### Survey of lattice parameter a, density and longitudinal speed of sound across crystals with the rock-salt structure

For 11 crystals with the rock-salt structure, the lattice parameter a, density and longitudinal speed of sound were calculated with SevenNet-0 using SevenNet, and the results are collected in the table below.

| crystal | a (Å) | density (g/cm³) | longitudinal speed of sound (km/s) |
|---|---|---|---|
| GaN | 4.28 | 7.106 | 7.27 |
| CoS | 4.68 | 5.904 | 5.73 |
| InN | 4.71 | 8.184 | 5.58 |
| GaAs | 5.36 | 6.250 | 4.23 |
| HfGe | 5.43 | 10.417 | 3.79 |
| MgSe | 5.51 | 4.095 | 5.20 |
| NaCl | 5.69 | 2.110 | 4.57 |
| SnS | 5.85 | 5.002 | 3.93 |
| PbS | 6.01 | 7.319 | 3.30 |
| ScBi | 6.05 | 7.629 | 3.12 |
| BaS | 6.46 | 4.170 | 3.95 |

The highest longitudinal speed of sound in the table belongs to GaN (7.27 km/s). The lowest longitudinal speed of sound belongs to ScBi (3.12 km/s). Taken as a whole, the table suggests that a smaller lattice parameter a usually accompanies a higher longitudinal speed of sound. MgSe and GaAs illustrate an exception: the longitudinal speed of sound of MgSe (5.20 km/s) is higher than that of GaAs (4.23 km/s), but the lattice parameter a of MgSe (5.51 Å) is larger than that of GaAs (5.36 Å).